Here we have 12 elemental crystals. Their density of states at the Fermi level and density were computed with PBEsol, using the unnamed code.

```
crystal       DOS at the Fermi level (states/eV per atom)  density (g/cm³)
Ti (bcc)                                              2.1              4.8
Sn (diamond)                                          0.1              5.6
In (bcc)                                              0.5              7.4
Sb (bcc)                                              0.6              7.8
Fe (bcc)                                              0.9              8.6
Mn (bcc)                                              2.1              8.8
Nb (bcc)                                              1.5              8.8
Cu (fcc)                                              0.3              9.3
Ni (fcc)                                              1.6              9.4
Mo (bcc)                                              0.6             10.4
Bi (bcc)                                              0.6             11.6
Ta (bcc)                                              1.3             17.0
```

At one end of the density range we find Ta with 17.0 g/cm³, and at the other end Ti with 4.8 g/cm³. Knowing the density of states at the Fermi level of a crystal here tells you little about its density.